This table gives the density of states near the Fermi level, density and volume per atom of 11 crystals of space group Amm2, as obtained from LDA calculations carried out in SIESTA.

| crystal | DOS within 0.2 eV of the Fermi level (states/eV per atom) | density (g/cm³) | volume per atom (Å³) |
|---|---|---|---|
| Nb3CN2 | 0.26 | 7.754 | 11.4 |
| TaRe2Mo2P5 | 0.49 | 10.596 | 14.1 |
| Ni2Ru | 1.46 | 10.784 | 11.2 |
| TiNbAl4 | 0.41 | 4.497 | 15.3 |
| Nb2Al3CuRu4 | 0.52 | 8.774 | 13.9 |
| AgSbPCl | 0.20 | 5.954 | 20.6 |
| VW2CN2 | 0.33 | 13.338 | 9.5 |
| Ir2Ru | 0.98 | 19.734 | 13.6 |
| PdB3P3 | 0.15 | 3.494 | 15.7 |
| TiNbSi4 | 0.41 | 4.991 | 14.0 |
| Ge7C | 0.13 | 5.162 | 20.9 |

The largest volume per atom in the table belongs to Ge7C, with 20.9 Å³, and the smallest volume per atom to VW2CN2, with 9.5 Å³. In most cases, a higher density goes together with a smaller volume per atom.

A comparison of TaRe2Mo2P5 with Nb3CN2 runs against this tendency: TaRe2Mo2P5 has a higher density (10.596 g/cm³ against 7.754 g/cm³), and yet its volume per atom, 14.1 Å³, is larger than the 11.4 Å³ of Nb3CN2. Why is TaRe2Mo2P5 denser than Nb3CN2 when its volume per atom is larger? Its atoms are heavier on average (90 u against 53 u), and density is mean atomic mass over volume per atom. Averaged over the 3 crystals that contain phosphorus, the volume per atom is 16.8 Å³. For the others, the mean is 13.7 Å³.